## Results for crystals that contain magnesium: volume per atom, formation energy, maximum zone-centre phonon frequency without LO shift and minimum optical phonon frequency

For 11 crystals that contain magnesium, the volume per atom, formation energy, maximum zone-centre phonon frequency without LO shift and minimum optical phonon frequency were calculated with PBEsol using GPAW. The results are tabulated below.

```
crystal                volume per atom (Å³)  formation energy (eV/atom)  max. phonon at Γ, no LO shift (cm⁻¹)  min. optical phonon at Γ (cm⁻¹)
MgPtSb (half-Heusler)                20.560                      -0.697                                   241                           137.68
MgCu2 (cubic Laves)                  14.016                      -0.139                                   316                           107.14
MgGeP2 (I-42d)                       22.020                      -0.300                                   384                            97.79
K2Mg2SbP (P4mm)                      27.703                      -0.606                                   302                            85.66
MgCu2SeS2 (I-4m2)                    19.689                      -0.531                                   346                            75.30
MgCuSe2 (P-6m2)                      21.725                      -0.551                                   320                            51.55
MgZn2Se3 (P3m1)                      23.579                      -0.835                                   310                            44.39
Mg4Te3Se (P-4m2)                     31.371                      -0.907                                   291                            42.14
MgZnCdSe3 (P3m1)                     25.445                      -0.796                                   299                            37.87
CaMgAsI (Pmm2)                       35.776                      -0.908                                   336                            33.02
MgCdHgSe3 (P3m1)                     27.712                      -0.664                                   281                            24.57
```

The table showed a tendency for the volume per atom to be smaller in crystals whose formation energy was higher. One case ran the other way: MgCdHgSe3, with the higher formation energy (-0.664 eV/atom against -0.835 eV/atom for MgZn2Se3), had a volume per atom of 27.712 Å³, larger than the 23.579 Å³ of MgZn2Se3. MgCu2 came out with the highest formation energy (-0.139 eV/atom), while CaMgAsI had the lowest formation energy (-0.908 eV/atom). Some of these crystals exist only on paper. Calculations of this kind gave no indication whether all of them can be made.